Table of maximum zone-centre phonon frequency without LO shift, density of states near the Fermi level, Fermi velocity and volume per atom for crystals that contain gallium

The table lists maximum zone-centre phonon frequency without LO shift, density of states near the Fermi level, Fermi velocity and volume per atom for 6 crystals that contain gallium, calculated with LDA in SIESTA 5.4.2.

```json
[
  {"crystal": "Sc2ZnGa", "structure": "Heusler", "max. phonon at Γ, no LO shift (cm⁻¹)": 251, "DOS within 0.2 eV of the Fermi level (states/eV per atom)": 0.7, "mean Fermi velocity (×10⁵ m/s)": 3.0, "volume per atom (Å³)": 17.20},
  {"crystal": "GaRu", "structure": "CsCl type", "max. phonon at Γ, no LO shift (cm⁻¹)": 227, "DOS within 0.2 eV of the Fermi level (states/eV per atom)": 0.9, "mean Fermi velocity (×10⁵ m/s)": 4.8, "volume per atom (Å³)": 13.17},
  {"crystal": "GaSbAs2", "structure": "P3m1", "max. phonon at Γ, no LO shift (cm⁻¹)": 276, "DOS within 0.2 eV of the Fermi level (states/eV per atom)": 0.2, "mean Fermi velocity (×10⁵ m/s)": 5.8, "volume per atom (Å³)": 27.44},
  {"crystal": "GaAlSb2", "structure": "R-3m", "max. phonon at Γ, no LO shift (cm⁻¹)": 208, "DOS within 0.2 eV of the Fermi level (states/eV per atom)": 0.5, "mean Fermi velocity (×10⁵ m/s)": 9.0, "volume per atom (Å³)": 23.12},
  {"crystal": "GaAlSb2", "structure": "C2/m", "max. phonon at Γ, no LO shift (cm⁻¹)": 258, "DOS within 0.2 eV of the Fermi level (states/eV per atom)": 0.3, "mean Fermi velocity (×10⁵ m/s)": 10.2, "volume per atom (Å³)": 22.65},
  {"crystal": "GaInPt", "structure": "half-Heusler", "max. phonon at Γ, no LO shift (cm⁻¹)": 170, "DOS within 0.2 eV of the Fermi level (states/eV per atom)": 0.4, "mean Fermi velocity (×10⁵ m/s)": 10.8, "volume per atom (Å³)": 19.21}
]
```

Crystals whose density of states near the Fermi level is higher tend to have a smaller volume per atom. This does not hold for GaAlSb2 (R-3m) and GaAlSb2 (C2/m). Although GaAlSb2 (R-3m) has the higher density of states near the Fermi level (0.5 states/eV per atom against 0.3 states/eV per atom), its volume per atom of 23.12 Å³ is larger than the 22.65 Å³ of GaAlSb2 (C2/m). Since LDA tends to give slightly smaller volumes than measured, the densities are likely slightly too high.